### The density, minimum optical phonon frequency and volume per atom of selected crystals that contain niobium, as calculated

Each row of the table corresponds to one of 19 crystals that contain niobium and gives its density, minimum optical phonon frequency and volume per atom. The values were calculated with MACE-MPA-0 using MACE.

```
crystal,density (g/cm³),min. optical phonon at Γ (cm⁻¹),volume per atom (Å³)
Ti2NbAl6 (C222),3.829,-69.2,16.89
TaNbS5 (P2/m),3.885,-28.6,26.51
TaNbS5 (Imma),4.122,-115.3,24.99
NbGaO4 (Pmc2_1),4.888,-47.5,12.83
Sr2ScNbO6 (I4/m),5.005,-63.7,13.57
SrNbCrGeO6 (F-43m),5.236,-208.8,12.72
RbScNb2O6 (I-42m),5.353,-205.1,12.79
LiNbO2 (P6_3/mmc),5.390,63.0,10.15
Ba3Nb2SnO9 (P4/mmm),6.533,62.3,14.58
Rb2TaNbO6 (Fm-3m),6.577,-199.7,13.65
Ti3Nb3C2N4 (P3m1),6.697,84.8,10.38
Nb2Mo2Si5Ge3 (Amm2),6.949,99.8,14.66
NbPb2BiO6 (Amm2),7.662,46.8,17.60
Nb15Al (Pm-3m),8.155,97.3,18.08
HfTi2Nb2N5 (R3m),8.344,76.6,10.55
TaNb2AlCo8 (R3m),9.576,41.7,12.50
Ta3Nb3Si4 (Amm2),10.043,90.5,15.44
Ta5Nb3C8 (R-3m),11.767,61.3,11.29
NbPt3 (Cu3Au type),17.617,87.2,15.98
```

The minimum optical phonon frequency ranges from -208.8 cm⁻¹ for SrNbCrGeO6 up to 99.8 cm⁻¹ for Nb2Mo2Si5Ge3. Looking at the density and the minimum optical phonon frequency side by side, the two tend to increase together: a higher density mostly comes with a higher minimum optical phonon frequency.

One departure from this trend is Ta5Nb3C8: its density of 11.767 g/cm³ is higher than that of Nb2Mo2Si5Ge3 (6.949 g/cm³), yet its minimum optical phonon frequency, 61.3 cm⁻¹, is lower than the 99.8 cm⁻¹ of Nb2Mo2Si5Ge3. The same kind of departure appears when RbScNb2O6 is compared with TaNbS5 (P2/m). The density of RbScNb2O6 is higher, at 5.353 g/cm³ versus 3.885 g/cm³, while its minimum optical phonon frequency is lower, at -205.1 cm⁻¹ versus -28.6 cm⁻¹. With densities of 6.577 g/cm³ and 6.697 g/cm³, Rb2TaNbO6 and Ti3Nb3C2N4 are almost alike in this respect, yet their minimum optical phonon frequencies differ clearly, at -199.7 cm⁻¹ and 84.8 cm⁻¹. Taken together, the 8 crystals in the table that contain oxygen reach a mean minimum optical phonon frequency of -69.1 cm⁻¹, while the others average 38.7 cm⁻¹.

Some frequencies in the phonon tables are listed as negative numbers. These represent imaginary frequencies, which indicate that the structure is not stable in this form.